# Crystals of space group P2 that contain chlorine: mean nearest-neighbour distance and lattice parameter c

UPET calculations with PET-OMat-S+D3(BJ) supplied the mean nearest-neighbour distance and lattice parameter c of the 11 crystals of space group P2 that contain chlorine tabulated below.

```
crystal  mean nearest-neighbour distance (Å)   c (Å)
HfTiCl8                               2.3156  6.2031
TaAsCl8                               2.3140  6.3567
TaGaCl8                               2.2397  6.0622
TaAlCl8                               2.2147  6.0671
YTaCl8                                2.3885  6.2301
TaSbCl8                               2.3679  6.6111
ScTaCl8                               2.3415  6.2240
TaBiCl8                               2.3977  6.5133
TaInCl8                               2.3423  6.0963
HfVCl8                                2.3058  6.2007
HfSnCl8                               2.3884  6.3222
```

Between TaAlCl8, at 2.2147 Å, and TaBiCl8, at 2.3977 Å, lie all other mean nearest-neighbour distances of the table. The lattice parameter c and the mean nearest-neighbour distance mostly rise together in this table. TaAsCl8 runs against this tendency: its lattice parameter c of 6.3567 Å is larger than that of TaInCl8 (6.0963 Å), yet its mean nearest-neighbour distance, 2.3140 Å, is smaller than the 2.3423 Å of TaInCl8. Down one group of the periodic table, with only one element changed, the mean nearest-neighbour distance rises at each step: TaAsCl8 2.3140 Å, TaSbCl8 2.3679 Å, TaBiCl8 2.3977 Å.